Calculated values of volume per atom and density for 14 crystals that contain silver follow. Method: r2SCAN. Program: VASP. Unlike the other columns, the mean atomic mass follows directly from the formula. Whether each crystal can actually be made is not settled by these calculations. Some are known only on paper.

| crystal | structure | volume per atom (Å³) | density (g/cm³) | mean atomic mass (u) |
|---|---|---|---|---|
| Ag2Au | C2/c | 17.4 | 13.136 | 138 |
| Cd3Ag2Au3Pd4 | P-3m1 | 17.1 | 12.696 | 131 |
| InCuAgIr | Pmmm | 15.7 | 12.650 | 120 |
| Ag3Pd3Sn2 | P-6m2 | 17.3 | 10.579 | 110 |
| Cs3AgO | P6_3/mmc | 40.8 | 4.256 | 105 |
| Ag2Mo5 | Fmmm | 16.1 | 10.273 | 99 |
| LiAg2Sn | P4/mmm | 18.1 | 7.812 | 85 |
| AgPSe | Pnma | 22.7 | 5.308 | 73 |
| AlAg | P2/m | 16.4 | 6.835 | 67 |
| HfBeAg2S4 | I-42m | 21.2 | 5.215 | 66 |
| Ca3Ag3AsP2 | P-62c | 20.4 | 5.240 | 65 |
| Cs2RbAgF6 | Fm-3m | 20.7 | 4.599 | 57 |
| LiAg3Pd2H4 | Amm2 | 11.2 | 8.111 | 55 |
| Mg2Ag | P6_3/mmc | 20.2 | 4.279 | 52 |

For Cs3AgO the volume per atom is 40.8 Å³, the largest volume per atom listed. For LiAg3Pd2H4 it is 11.2 Å³, the smallest volume per atom listed. In most cases, the volume per atom is smaller where the density is higher. Compare Ag2Au and LiAg3Pd2H4: density 13.136 g/cm³ against 8.111 g/cm³, volume per atom 17.4 Å³ against 11.2 Å³. Despite the higher density, Ag2Au has the larger volume per atom. Density is mean atomic mass over volume per atom. For Ag2Au the volume is larger, but the mean atomic mass is 138 u against 55 u for LiAg3Pd2H4, so Ag2Au comes out denser. Likewise, AgPSe has a higher density than Mg2Ag (5.308 g/cm³, 4.279 g/cm³), and still its volume per atom of 22.7 Å³ is larger than the 20.2 Å³ found for Mg2Ag. AgPSe is the denser of the two although its volume per atom is larger. The reason is the mean atomic mass: 73 u for AgPSe against 52 u for Mg2Ag. The density of Cs3AgO and of Mg2Ag is almost equal, 4.256 g/cm³ against 4.279 g/cm³. The volume per atom is not: 40.8 Å³ against 20.2 Å³.